Crystals that contain indium: mean nearest-neighbour distance and density

For 19 crystals that contain indium, the mean nearest-neighbour distance and density below were calculated with PET-MAD-S 1.6 in UPET. Mean atomic masses are taken from the formula and were not calculated.

<table>
<tr><th>crystal</th><th>mean atomic mass (u)</th><th>mean nearest-neighbour distance (Å)</th><th>density (g/cm³)</th></tr>
<tr><td>AgInTe2 (I-42d)</td><td>119.5</td><td>2.802</td><td>5.8</td></tr>
<tr><td>In3Ag5Sb4 (Pmm2)</td><td>114.2</td><td>2.981</td><td>8.0</td></tr>
<tr><td>AlIn3Te4 (Cmcm)</td><td>110.2</td><td>2.842</td><td>5.5</td></tr>
<tr><td>InCuPd2 (P-6m2)</td><td>97.8</td><td>2.594</td><td>9.1</td></tr>
<tr><td>GaIn2SbAs2 (Imm2)</td><td>95.2</td><td>2.604</td><td>5.5</td></tr>
<tr><td>Al2In3Sb4P (R3m)</td><td>91.6</td><td>2.671</td><td>4.9</td></tr>
<tr><td>InTlN2 (P3m1)</td><td>86.8</td><td>2.190</td><td>8.7</td></tr>
<tr><td>AlIn3As4 (R3m)</td><td>83.9</td><td>2.566</td><td>5.2</td></tr>
<tr><td>AlGaIn2As4 (P-42m)</td><td>78.3</td><td>2.514</td><td>5.1</td></tr>
<tr><td>Al3Ga2InSb4P2 (C2)</td><td>73.7</td><td>2.549</td><td>4.6</td></tr>
<tr><td>InP (Immm)</td><td>72.9</td><td>2.745</td><td>5.8</td></tr>
<tr><td>NbInPb2O6 (P4/mmm)</td><td>71.8</td><td>2.155</td><td>8.6</td></tr>
<tr><td>AlIn (P4/mmm)</td><td>70.9</td><td>3.066</td><td>5.7</td></tr>
<tr><td>ScInAu2F6 (Fm-3m)</td><td>66.8</td><td>2.255</td><td>7.4</td></tr>
<tr><td>ScAlIn4N6 (Cm)</td><td>51.3</td><td>2.052</td><td>5.9</td></tr>
<tr><td>Ti4AlInN2 (P-6m2)</td><td>45.2</td><td>2.290</td><td>5.4</td></tr>
<tr><td>InAlN2 (Pmc2_1)</td><td>42.5</td><td>1.957</td><td>5.5</td></tr>
<tr><td>VInO4 (Cmmm)</td><td>38.3</td><td>1.904</td><td>5.7</td></tr>
<tr><td>Al2GaInN4 (P-4m2)</td><td>36.8</td><td>1.941</td><td>5.2</td></tr>
</table>

The density does not follow the mean atomic mass in any clear way here. The density of NbInPb2O6 is 8.6 g/cm³, that of AlIn 5.7 g/cm³, although their mean atomic mass is nearly the same (71.8 u against 70.9 u). The density is highest for InCuPd2 (9.1 g/cm³) and lowest for Al3Ga2InSb4P2 (4.6 g/cm³). The density averages 5.3 g/cm³ over the 10 crystals that contain aluminium and 7.2 g/cm³ over all others.